Calculations with GPAW at the GLLB-SC level furnish the minimum direct gap and effective hole mass of the 17 crystals of space group P2/m collected in the following table. The crystal structures had previously been relaxed with PBE+D3(BJ). The mean atomic mass requires no calculation, being determined by the composition.

```
crystal,mean atomic mass (u),minimum direct gap (eV),hole mass (mₑ)
HfPtS4,84,1.4,0.57
Hf3SnS8,76,1.9,0.71
ZrHfSe2S2,82,1.3,0.53
MgZnBr4,68,5.4,1.22
WMoTeSe3,107,1.4,1.13
ScAgBr4,79,3.2,1.06
ZrHfS4,66,1.8,0.71
TiPtS4,62,0.8,0.49
PtSnSe2S2,89,0.9,0.33
ZrHf3S8,74,1.9,0.73
Ga4TeSe2S,75,1.5,0.29
Hf3PtS8,82,1.8,0.60
W2SeS3,90,1.7,0.71
SnPbI4,139,3.1,0.74
CaMgCl4,34,8.8,1.48
ZrHf2TiS8,63,1.0,0.64
W2Se3S,106,1.5,0.83
```

A larger effective hole mass tends to accompany a larger minimum direct gap in this table. Compare WMoTeSe3 with Hf3SnS8: the effective hole mass is larger for WMoTeSe3 (1.13 mₑ, against 0.71 mₑ), whereas the minimum direct gap is smaller (1.4 eV, against 1.9 eV). The effective hole mass is largest for CaMgCl4, with 1.48 mₑ, and smallest for Ga4TeSe2S, with 0.29 mₑ.

Whether each of these crystals can be prepared is not something these calculations can establish, and a number of them exist only in theory.